**Mean nearest-neighbour distance, formation energy and density across crystals that contain sulfur**

The table lists mean nearest-neighbour distance, formation energy and density for 13 crystals that contain sulfur. We compute every value with PBE+D3(BJ), running VASP 6.6.1.

| crystal | mean nearest-neighbour distance (Å) | formation energy (eV/atom) | density (g/cm³) |
|---|---|---|---|
| NbSn3Se4S4 (P3m1) | 2.647 | −0.35 | 5.58 |
| Zr3HfSe6S2 (Pm) | 2.612 | −1.42 | 5.77 |
| SnS2 (Fd-3m) | 2.580 | −0.52 | 4.38 |
| ZnPbSeS (P3m1) | 2.553 | −0.48 | 6.31 |
| Hf2TaSeS5 (P3m1) | 2.526 | −1.44 | 6.87 |
| Hf2TiS6 (P-3m1) | 2.497 | −1.58 | 5.40 |
| Re2Se3S (P-6m2) | 2.485 | −0.17 | 9.67 |
| GaIn2SeS3 (P3m1) | 2.484 | −0.54 | 4.57 |
| Mo2TeSeS2 (Cm) | 2.476 | −0.72 | 6.63 |
| Nb3SnS8 (R3m) | 2.476 | −0.84 | 4.63 |
| Mo2Se3S (P2/m) | 2.462 | −0.76 | 6.67 |
| WMoSe2S2 (P3m1) | 2.448 | −0.79 | 7.51 |
| TiPS3 (R-3) | 2.144 | −0.82 | 3.20 |

If we plot mean nearest-neighbour distance against formation energy for these crystals, we get no clear pattern. The mean nearest-neighbour distance runs from 2.144 Å for TiPS3 up to 2.647 Å for NbSn3Se4S4.